# Computed mean nearest-neighbour distance and maximum zone-centre phonon frequency without LO shift for crystals of space group Fm-3m that contain lead

For 12 crystals of space group Fm-3m that contain lead, the mean nearest-neighbour distance and maximum zone-centre phonon frequency without LO shift were calculated with PET-OMat-S using UPET and are given below.

```
crystal     mean nearest-neighbour distance (Å)  max. phonon at Γ, no LO shift (cm⁻¹)
NiMoPb2O6                                2.1236                                   773
Sr2MoPbO6                                2.1966                                   740
Ca6PbBiN2                                2.6644                                   369
Fe3Pb                                    2.6658                                   205
Na2CuPbBr6                               2.8684                                   177
K2CuPbBr6                                2.8870                                   165
Rb2CuPbBr6                               2.8995                                   160
Cs2CuPbBr6                               2.9204                                   153
Au3Pb                                    3.0032                                    87
GaPb3                                    3.3735                                    65
InPb3                                    3.4273                                    64
SnPb3                                    3.4339                                    60
```

Among these crystals, the maximum zone-centre phonon frequency without LO shift of NiMoPb2O6 is highest, at 773 cm⁻¹. That of SnPb3 is lowest, at 60 cm⁻¹. The order by maximum zone-centre phonon frequency without LO shift is the exact inverse of the order by mean nearest-neighbour distance, without exception.